The table lists the distance to the site's neighbours, change in volume per atom and density of states near the Fermi level of 14 point defects in crystals that contain silicon. All values were calculated with r2SCAN in GPAW.

```
crystal    crystal structure                      defect  mean distance to neighbours (Å)  change in volume (%)  DOS within 0.4 eV of the Fermi level (states/eV per atom)
Si6GeC5                 Pmm2                       10% B                            1.969                   1.8                                                      0.039
Si3GeSnC3                 Pm                     16.7% B                            2.008                   1.6                                                      0.064
Si3Sn                   Pmma                    12.5% Ga                            2.529                  -1.4                                                      0.084
Si3C                    C2/m                       25% B                            1.691                   0.6                                                      0.102
Si3Ge4C                  R3m  As-doped, cell of 32 atoms                            2.405                   0.2                                                      0.105
CaAl2Si2               P-3m1                      25% Ga                            2.525                  -0.1                                                      0.112
Si5C                   P-6m2                       10% B                            1.662                  -8.2                                                      0.130
CoNi2Si6                Immm                    16.7% Ge                            2.368                   2.7                                                      0.171
PtSi                    Pnma                      25% Al                            2.630                   0.4                                                      0.199
PdPtSi2               P2_1/m                      25% Ge                            2.662                   2.2                                                      0.250
SrAg2Si2              I4/mmm                      25% Cu                            2.505                  -3.5                                                      0.310
VSi2                  P6_222                    16.7% Ge                            2.602                   2.4                                                      0.444
HfVSi                 P4/nmm                      25% Zr                            2.739                   0.7                                                      0.456
Ti5Si3              P6_3/mcm                    16.7% Ge                            2.737                   0.7                                                      0.637
```

The distance to the site's neighbours of HfVSi with 25% Zr is the largest in this set, at 2.739 Å. At the other end, Si5C with 10% B has a distance to the site's neighbours of 1.662 Å. Sorting by density of states near the Fermi level roughly sorts the crystals by distance to the site's neighbours as well. Where the density of states near the Fermi level is higher, the distance to the site's neighbours is usually larger. Compare Si5C with 10% B with Si3Sn with 12.5% Ga. The density of states near the Fermi level is 0.130 states/eV per atom for Si5C with 10% B and 0.084 states/eV per atom for Si3Sn with 12.5% Ga. The distance to the site's neighbours, however, is 1.662 Å for Si5C with 10% B and 2.529 Å for Si3Sn with 12.5% Ga, so that of Si5C with 10% B is smaller. Averaged over the 5 crystals that contain carbon, the distance to the site's neighbours is 1.947 Å. Averaged over the rest, it is 2.589 Å.